Results for crystals of three elements: mean nearest-neighbour distance, density and formation energy

The following table covers 11 crystals of three elements. It shows their calculated mean nearest-neighbour distance, density and formation energy, obtained with PBE in the unnamed code. Keep in mind that the mean atomic mass is fixed by the formula. It is not an outcome of the calculations.

\begin{tabular}{lrrrrr}
\hline
crystal & structure & mean nearest-neighbour distance (Å) & density (g/cm³) & formation energy (eV/atom) & mean atomic mass (u) \\
\hline
Fe5Co2Pd3 & P4/mmm & 2.551 & 9.2 & -0.0278 & 72 \\
Cu2SeS & P-6m2 & 2.517 & 6.1 & -0.0343 & 60 \\
Pb3Te2Se & P3m1 & 3.013 & 6.0 & -0.3077 & 159 \\
BaSiGe & R3m & 2.850 & 4.6 & -0.3185 & 79 \\
Cd3HgTe4 & P-43m & 2.867 & 6.0 & -0.3854 & 131 \\
GaInSe3 & R3c & 2.576 & 5.7 & -0.4201 & 84 \\
GdGeSn & I-4m2 & 2.832 & 7.4 & -0.4603 & 116 \\
Pd5Pt3Si8 & Cm & 2.449 & 9.2 & -0.5972 & 84 \\
Na5In3O4 & P2 & 2.149 & 3.7 & -1.0081 & 44 \\
TiCd2O4 & Pbam & 2.070 & 6.5 & -1.8509 & 48 \\
Li2ClF & P3m1 & 2.010 & 1.8 & -2.3244 & 17 \\
\hline
\end{tabular}

For the mean nearest-neighbour distance, the two ends of the range are Pb3Te2Se and Li2ClF. Pb3Te2Se sits at the top with 3.013 Å, and Li2ClF sits at the bottom with 2.010 Å. The mean atomic mass and the mean nearest-neighbour distance tend to move together. A crystal with a higher mean atomic mass usually has a larger mean nearest-neighbour distance as well. Pd5Pt3Si8 and Fe5Co2Pd3 go against this tendency. Pd5Pt3Si8 has the higher mean atomic mass of the two (84 u and 72 u), but its mean nearest-neighbour distance of 2.449 Å is smaller than that of Fe5Co2Pd3, which is 2.551 Å.